**Table of density and mean nearest-neighbour distance for crystals that contain carbon**

This table holds 13 crystals that contain carbon. Each row gives the density and mean nearest-neighbour distance, calculated with PET-MAD-S 1.6 in UPET 0.3.1.

```
crystal     structure  density (g/cm³)  mean nearest-neighbour distance (Å)
CaH2CClO3        C2/m              2.4                                1.412
LaC2           I4/mmm              5.2                                1.738
Si3GeC4          P3m1              4.0                                1.896
NbSi3C4          P3m1              4.1                                1.918
VInC2            P3m1              5.7                                1.987
Si6GeSn3C2         P3              4.5                                2.057
Ti4CS           I-4m2              4.3                                2.145
Si4Ge3C            Pm              3.9                                2.191
HfC            P6_3mc             10.7                                2.198
Nb2CN          P4/nmm              7.9                                2.198
WC          NiAs type             15.4                                2.210
Hf5TiC2N4        C2/m             12.2                                2.236
Zr2TiC3         P-3m1              6.0                                2.285
```

The mean nearest-neighbour distance ranges from 1.412 Å for CaH2CClO3 to 2.285 Å for Zr2TiC3. Crystals with a higher density mostly have a larger mean nearest-neighbour distance as well. Si4Ge3C has a density of 3.9 g/cm³ and a mean nearest-neighbour distance of 2.191 Å. LaC2 has a higher density, 5.2 g/cm³. Its mean nearest-neighbour distance, 1.738 Å, is nonetheless smaller. This pair goes against the trend.